## Computed volume per atom, formation energy and density of crystals of three elements

For 10 crystals of three elements, the volume per atom, formation energy and density were computed with LDA in GPAW 26.7.0. The table shows them.

| crystal | structure | volume per atom (Å³) | formation energy (eV/atom) | density (g/cm³) |
|---|---|---|---|---|
| Hf3GeO8 | P-43m | 10.30 | -3.44 | 9.892 |
| Pt3Se4S2 | Cm | 18.28 | -0.45 | 9.745 |
| LuB2C2 | P4/mbm | 9.23 | -0.46 | 7.942 |
| HfPbS3 | Pnma | 22.06 | -1.27 | 7.255 |
| InHO2 | Pmn2_1 | 9.54 | -1.72 | 6.432 |
| AgInTe2 | I-42d | 31.58 | -0.21 | 6.283 |
| FeRuSi4 | P4/mmm | 13.05 | -0.45 | 5.710 |
| ZnBeO2 | Pmn2_1 | 8.75 | -2.30 | 5.050 |
| Na2Zn3Te4 | P-43m | 28.13 | -0.40 | 4.936 |
| NaAlS2 | I4_1/amd | 17.27 | -1.20 | 2.742 |

On the whole, the volume per atom is larger where the formation energy is higher. Compare FeRuSi4 with HfPbS3: formation energy -0.45 eV/atom against -1.27 eV/atom, volume per atom 13.05 Å³ against 22.06 Å³. The formation energy of FeRuSi4 is higher, and still its volume per atom is smaller. LuB2C2 is another exception. Its formation energy is higher than that of Hf3GeO8 (-0.46 eV/atom against -3.44 eV/atom), yet its volume per atom is smaller (9.23 Å³ against 10.30 Å³). The mean volume per atom is 9.53 Å³ for the 3 crystals that contain oxygen and 19.94 Å³ for the remainder. Volumes from LDA are usually slightly smaller than measured ones, which makes the densities slightly too high.